### Table of density of states near the Fermi level, energy above the bulk and net spin moment per atom for sheets that contain tin

The data cover 6 sheets that contain tin. For each one the table gives the density of states near the Fermi level, energy above the bulk and net spin moment per atom. We calculated them with PBE+D3(BJ), using GPAW.

```
crystal          form  DOS within 0.2 eV of the Fermi level (states/eV per atom)  energy above the bulk (J/m²)  net moment per atom (μB)
NbVSnS6      2 layers                                                      0.402                          0.49                      0.12
TiVSnS6      2 layers                                                      0.379                          0.48                      0.10
VSnSe3S  single layer                                                      0.470                          0.45                      0.14
TaVSnS6  single layer                                                      0.635                          0.45                      0.15
VSnS4    single layer                                                      0.446                          0.44                      0.13
VSnSeS3      2 layers                                                      0.466                          0.41                      0.14
```

Sorting by net spin moment per atom roughly sorts by density of states near the Fermi level too. Crystals with a larger net spin moment per atom mostly have a higher density of states near the Fermi level. The density of states near the Fermi level is highest for TaVSnS6 and lowest for TiVSnS6. The values are 0.635 states/eV per atom and 0.379 states/eV per atom.